Gap between filled and empty levels and maximum atomic spin moment of point defects in crystals that contain hafnium

For 6 point defects in crystals that contain hafnium, the table gives the gap between filled and empty levels and maximum atomic spin moment as calculated with RPBE in GPAW. The crystal structures were relaxed beforehand with PBE, a different method from the one used for these values.

```
crystal    crystal structure                              defect  gap between filled and empty levels (eV)  max. spin moment of an atom (μB)
Zr3HfO8                 Amm2          Lu-doped, cell of 24 atoms                                      0.00                              0.05
ZrHfSi2O8              I-4m2                               25% B                                      0.03                              0.14
HfSi2N4                   Cc           C-doped, cell of 28 atoms                                      0.57                              0.19
ZrHfO4                  Cmmm        Hf vacancy, cell of 23 atoms                                      0.00                              0.46
HfO2                P4_2/nmc          Ta-doped, cell of 24 atoms                                      0.00                              0.70
Hf2TiVO8                P2/m  V-on-Hf antisite, cell of 24 atoms                                      0.12                              1.03
```

No clear connection between maximum atomic spin moment and gap between filled and empty levels appears among the crystals listed. Grouping the crystals helps here: the 3 that contain zirconium have a mean gap between filled and empty levels of 0.01 eV, the rest a mean of 0.23 eV.